For 11 crystals with the rock-salt structure, density and lattice parameter a were calculated with PET-OMAD-S+D3(BJ) in UPET and are tabulated below. The mean atomic mass is taken from the formula rather than computed.

\begin{tabular}{lrrr}
\hline
crystal & density (g/cm³) & a (Å) & mean atomic mass (u) \\
\hline
LiCl & 2.28 & 4.9807 & 21 \\
BeS & 2.90 & 4.5495 & 21 \\
LiBr & 3.86 & 5.3064 & 43 \\
RbF & 4.10 & 5.5323 & 52 \\
CaS & 2.79 & 5.5559 & 36 \\
YN & 6.12 & 4.8164 & 51 \\
ZnO & 7.10 & 4.2378 & 41 \\
MgTe & 5.15 & 5.8072 & 76 \\
MgO & 3.66 & 4.1812 & 20 \\
MgSe & 4.42 & 5.3726 & 52 \\
MgS & 2.80 & 5.1120 & 28 \\
\hline
\end{tabular}

A higher mean atomic mass mostly goes with a larger lattice parameter a. Compared with CaS, YN has a higher mean atomic mass (51 u, 36 u) and still a smaller lattice parameter a (4.8164 Å, 5.5559 Å). Compared with LiCl, ZnO too has a higher mean atomic mass (41 u to 21 u) and yet a smaller lattice parameter a (4.2378 Å to 4.9807 Å). Of all entries, MgTe has the largest lattice parameter a, at 5.8072 Å, and MgO the smallest, at 4.1812 Å. Down the group, the lattice parameter a rises at each step: MgO 4.1812 Å, MgS 5.1120 Å, MgSe 5.3726 Å, MgTe 5.8072 Å.